The densities of states near the Fermi level of crystals that contain silicon

Below are calculated values for 11 crystals that contain silicon. The table gives the densities of states near the Fermi level, computed with PBE in Quantum ESPRESSO 7.5. The structures used here were relaxed with PBEsol before these calculations were made. The formula alone gives the mean atomic mass. No calculation was needed for it.

```
crystal	DOS within 0.2 eV of the Fermi level (states/eV per atom)	mean atomic mass (u)
Co2NiSi6 (Immm)	0.23	38
WSi2 (I4/mmm)	0.08	80
PtIrSi2 (Pmn2_1)	0.13	111
Ni2SiGe (Pmm2)	0.31	55
NiPdSi2 (P2_1)	0.31	55
PdPtSi2 (Pmn2_1)	0.25	89
CoNi2IrSi4 (Pm)	0.36	60
Si3Sn2Pb3 (R3m)	0.41	118
Pt4Si3Ge (Pm)	0.23	117
Zr2CuAgSi4 (P-4m2)	0.40	58
CoPtIr2Si4 (Pm)	0.27	94
```

Across these crystals, the mean atomic mass says little about the density of states near the Fermi level. Of all crystals in the table, Si3Sn2Pb3 has the highest density of states near the Fermi level and WSi2 the lowest.